**Minimum direct gaps of crystals of four elements**

I calculated the minimum direct gaps of 15 crystals of four elements with HSE06@PBE in GPAW, and the table below lists the results. I used structures relaxed beforehand with PBEsol. Mean atomic masses follow from the formulas alone.

\begin{tabular}{lrr}
\hline
crystal & mean atomic mass (u) & minimum direct gap (eV) \\
\hline
AlHgBiTe4 (I-4) & 135 & 1.30 \\
AgBiTeSe (R3m) & 131 & 1.55 \\
In2Au2Se3O3 (C2) & 91 & 1.16 \\
MgZnHg2S4 (Pmm2) & 77 & 1.61 \\
Al2Ga2Sb3P (Amm2) & 74 & 0.79 \\
BaSn2PbO6 (Amm2) & 68 & 3.46 \\
NaInBrCl (P4mm) & 63 & 3.33 \\
Sr2HfSnO6 (I4/m) & 57 & 6.01 \\
LaNbSn2O6 (Fm-3m) & 57 & 2.40 \\
Hf2Ge3SnO9 (P3m1) & 56 & 4.77 \\
Al2GaSbP2 (P3m1) & 51 & 1.29 \\
LaAl2BiO6 (P4\_2/mcm) & 50 & 4.40 \\
SrCaZr2O6 (P4/mmm) & 41 & 5.62 \\
SrC2N2O2 (C2/c) & 25 & 7.11 \\
ZnH4SN2 (P2\_1) & 16 & 4.42 \\
\hline
\end{tabular}

The mean atomic mass and the minimum direct gap tend to move in opposite directions in this table, although a few rows break the pattern. I note BaSn2PbO6 as an exception. Against Al2GaSbP2, it has the higher mean atomic mass (68 u against 51 u), while its minimum direct gap is larger (3.46 eV against 1.29 eV). The minimum direct gap runs from 0.79 eV for Al2Ga2Sb3P up to 7.11 eV for SrC2N2O2.